# Results for volume per atom and Young's modulus of crystals that contain aluminium

The volume per atom and Young's modulus of 12 crystals that contain aluminium have been calculated with MACE-MPA-0, using MACE 0.3.16. The results are collected in the following table.

```
crystal     structure  volume per atom (Å³)  Young's modulus (GPa)
AlIn2BO6          R32                  11.7                    141
AlNiCu2          R-3m                  12.5                    152
Al3CoIr2        P-3m1                  13.1                    270
Al3NiRhIr        P3m1                  13.3                    188
Al2CuRh3       P4/mmm                  13.4                    247
LuNb2AlO8          Cm                  13.8                    140
HfVAlC           P3m1                  14.4                    219
AlTlNi2        P4/mmm                  14.5                    110
Al4NiRu          R-3m                  16.2                    110
Zr2TaAlW4      P4/mmm                  17.6                    116
Al4PtIr2         C2/m                  17.6                    104
Al5Sb2AsP2         P1                  24.4                     90
```

The largest volume per atom in the table is found for Al5Sb2AsP2 (24.4 Å³), the smallest for AlIn2BO6 (11.7 Å³). A tendency is seen for the Young's modulus to fall as the volume per atom rises: a larger volume per atom mostly goes with a lower Young's modulus. An exception is found in Al2CuRh3 and AlIn2BO6: the volume per atom of Al2CuRh3 is larger (13.4 Å³ against 11.7 Å³), yet its Young's modulus is higher (247 GPa against 141 GPa). Although HfVAlC and AlTlNi2 have almost equal volumes per atom (14.4 Å³ and 14.5 Å³), their Young's moduli are clearly different, at 219 GPa and 110 GPa.